The table lists the maximum atomic spin moment and density of states near the Fermi level of 8 films with (001) faces. I calculated all values with rev-vdW-DF2 in VASP. I took the structures from an earlier relaxation with PBEsol.

```
crystal        crystal structure                     film  max. spin moment of an atom (μB)  DOS within 0.2 eV of the Fermi level (states/eV per atom)
FeB(001)                    Pnma                    9.9 Å                               2.0                                                      0.705
CrB(001)                    Cmcm                    4.3 Å                               1.0                                                      0.762
MnB(001)                    Pnma                    6.1 Å                               2.2                                                      0.773
MnAs(001)                   Pnma                    6.0 Å                               2.8                                                      0.803
Co2Cu(001)                  P2/m                   12.1 Å                               1.7                                                      1.109
Co(001)                      fcc                    8.7 Å                               1.8                                                      1.205
CoNi(001)                  Fd-3m                    6.9 Å                               1.8                                                      1.320
Co3Ni2Pt(001)                  –  10 Å, Co at the surface                               1.9                                                      1.338
```

The maximum atomic spin moment is largest for MnAs(001) (2.8 μB) and smallest for CrB(001) (1.0 μB). There is no clear trend linking the density of states near the Fermi level to the maximum atomic spin moment in these results. Although CrB(001) and MnB(001) match closely in density of states near the Fermi level (0.762 states/eV per atom against 0.773 states/eV per atom), their maximum atomic spin moment is clearly different (1.0 μB against 2.2 μB).